### Computed volume per atom and elastic constant C33 of crystals of four elements

For 18 crystals of four elements, the table gives the volume per atom and elastic constant C33 that the unnamed code yields at the PBEsol level.

```
crystal,volume per atom (Å³),C33 (GPa)
KMg2GaS4 (I-42m),22.744,31
Ba2Ag2BiP (P-6m2),28.651,56
AlGa2In2Sb5 (I-4m2),30.999,71
Pb3TeSeS (P3m1),29.019,74
In6SbAs3P2 (P3m1),28.238,110
Zn2Cd2SeS3 (R3m),22.689,116
Al2GaBiAs2 (P3m1),25.626,118
Ba2TiPbO6 (P4/mmm),14.073,263
Zn2GaPN4 (I-4),10.553,276
CoNi2W2Si4 (P3m1),13.795,328
TiCrSiC3 (P3m1),11.264,341
Mn6AlAgC2 (P4/mmm),11.135,361
AlCuIrRu (P3m1),13.365,392
Zr2HfCN2 (P-3m1),12.010,446
HfAlCN (R3m),10.629,476
TaNbMoC2 (R3m),12.157,482
TaNb2VC4 (I-4m2),10.517,704
TaWMoN3 (P3m1),10.210,741
```

TaWMoN3 shows the highest elastic constant C33 in the table (741 GPa), while KMg2GaS4 shows the lowest (31 GPa). Where the volume per atom is larger, the elastic constant C33 is usually lower. One exception involves TaNbMoC2 and Zn2GaPN4. The volume per atom of TaNbMoC2 is larger (12.157 Å³ against 10.553 Å³), but its elastic constant C33 is higher (482 GPa against 276 GPa). The comparison of Pb3TeSeS with KMg2GaS4 gives a further exception. With 29.019 Å³ against 22.744 Å³, Pb3TeSeS has the larger volume per atom, while its elastic constant C33 of 74 GPa is higher than the 31 GPa of KMg2GaS4. Averaged over the 3 crystals that contain tantalum, the elastic constant C33 comes to 642 GPa, against 231 GPa for the rest.